## Computed density and volume per atom for crystals of three elements

I computed the density and volume per atom of 14 crystals of three elements at the PBE+D3(BJ) level with VASP, and the table below summarizes the values.

| crystal | structure | density (g/cm³) | volume per atom (Å³) |
|---|---|---|---|
| AlBN2 | R3 | 2.5 | 10.78 |
| Ti2Br3Cl3 | Pm | 3.6 | 25.56 |
| Mo3SnS8 | Pmm2 | 5.0 | 18.53 |
| Hf2TiS6 | C2/m | 5.4 | 20.39 |
| Sc4Te5Se | Cm | 5.6 | 26.69 |
| GaIn3Te4 | Pm | 5.7 | 33.74 |
| As8Se3S | P3m1 | 5.7 | 20.91 |
| Ta2SeS4 | C2/m | 6.7 | 20.01 |
| PtSnSe4 | P2/m | 7.8 | 22.48 |
| PdAsSe | Immm | 8.0 | 17.91 |
| NaHg3O2 | Pmma | 9.2 | 19.66 |
| WTeS | P6_3mc | 9.3 | 20.41 |
| Pt3Se4S2 | C2/m | 9.3 | 19.06 |
| Pt2Se3S | P2/m | 9.5 | 19.23 |

For these crystals, knowing the density says little about the volume per atom. Density equals the mean atomic mass divided by the volume per atom. With the mass in u and the volume in Å³, multiplying by 1.6605 gives the density in g/cm³.